For 10 crystals of space group Cc I ran PBEsol calculations in VASP. The table shows the resulting band gaps. The mean atomic mass column comes straight from the chemical formula, not from the calculations.

```json
[
  {"crystal": "Ag2SnTe3", "mean atomic mass (u)": 120, "band gap (eV)": 0.0},
  {"crystal": "SnCO4", "mean atomic mass (u)": 32, "band gap (eV)": 2.2},
  {"crystal": "BaPBr", "mean atomic mass (u)": 83, "band gap (eV)": 0.3},
  {"crystal": "SiCO4", "mean atomic mass (u)": 17, "band gap (eV)": 6.7},
  {"crystal": "Ag2GeTe3", "mean atomic mass (u)": 112, "band gap (eV)": 0.0},
  {"crystal": "MgInSiN3", "mean atomic mass (u)": 35, "band gap (eV)": 2.0},
  {"crystal": "VMnPN", "mean atomic mass (u)": 38, "band gap (eV)": 0.0},
  {"crystal": "Ag2SiTe3", "mean atomic mass (u)": 104, "band gap (eV)": 0.2},
  {"crystal": "AlIn2As3", "mean atomic mass (u)": 80, "band gap (eV)": 0.3},
  {"crystal": "Hf2SiN4", "mean atomic mass (u)": 63, "band gap (eV)": 2.2}
]
```

I get a mean band gap of 2.8 eV for the 4 crystals that contain silicon and 0.5 eV for all others. The mean atomic mass and the band gap run against each other fairly well: a higher mean atomic mass mostly means a smaller band gap, with some exceptions. I'd point to BaPBr and VMnPN as one exception. The mean atomic mass is 83 u for BaPBr and 38 u for VMnPN, while the band gap is 0.3 eV for BaPBr and 0.0 eV for VMnPN, so the band gap of BaPBr is larger despite its higher mean atomic mass.